For a first look at point defects in crystals that contain aluminium, the table shows the gap between filled and empty levels and defect formation energy of 13 of them, as calculated with PBE in Quantum ESPRESSO 7.5.

| crystal | crystal structure | defect | gap between filled and empty levels (eV) | defect formation energy (eV) |
|---|---|---|---|---|
| AlGa3O6 | R3 | Al-on-Ga antisite (site 3 of 3), cell of 40 atoms | 3.11 | -2.865 |
| Al5GaP6 | C222 | P interstitial, cell of 25 atoms | 0.00 | 3.252 |
| Al2In4Sb3As3 | Cm | Sb vacancy (next to 4 In), cell of 23 atoms | 0.00 | 1.507 |
| Al3Sb2As | P-4m2 | Sb vacancy (site 1 of 3), cell of 23 atoms | 0.00 | 3.179 |
| Al4SbAs2P | Pm | Al-on-As antisite (site 1 of 2), cell of 32 atoms | 0.14 | 3.271 |
| Al2Ga2As3P | P3m1 | As-on-Al antisite (next to 1 As and 3 P), cell of 32 atoms | 0.14 | 2.239 |
| Al2Ga3InN6 | P3m1 | In-on-Ga antisite (site 2 of 3), cell of 36 atoms | 0.97 | 1.460 |
| AlGaS3 | C2/m | Ga-on-Al antisite, cell of 30 atoms | 1.37 | 1.329 |
| Sc4AlN5 | C2/m | N vacancy (next to 1 Al and 5 Sc), cell of 29 atoms | 0.00 | 3.221 |
| ScAlN2 | C2/m | Al-on-Sc antisite, +1% biaxial strain in the (11-20) plane, cell of 36 atoms | 1.07 | 1.632 |
| AlGa5As5P | Pm | As vacancy (site 5 of 5), cell of 23 atoms | 0.00 | 2.988 |
| Al4SbAsP2 | Cm | As-on-P antisite (site 2 of 2), cell of 32 atoms | 0.83 | 0.179 |
| AlInBiSb | R3m | Al-on-Sb antisite, cell of 28 atoms | 0.00 | 1.806 |

The gap between filled and empty levels and the defect formation energy tend to move in opposite directions: where the gap between filled and empty levels is larger, the defect formation energy is mostly lower. The trend is not followed by the Al-on-As antisite in Al4SbAs2P and the Sb vacancy in Al2In4Sb3As3. The gap between filled and empty levels of the Al-on-As antisite in Al4SbAs2P is larger (0.14 eV, against 0.00 eV for the Sb vacancy in Al2In4Sb3As3), while the defect formation energy of the Al-on-As antisite in Al4SbAs2P, at 3.271 eV, is higher than the 1.507 eV of the Sb vacancy in Al2In4Sb3As3.

We treat every defect as neutral, with energies given for atoms exchanged with the pure elements.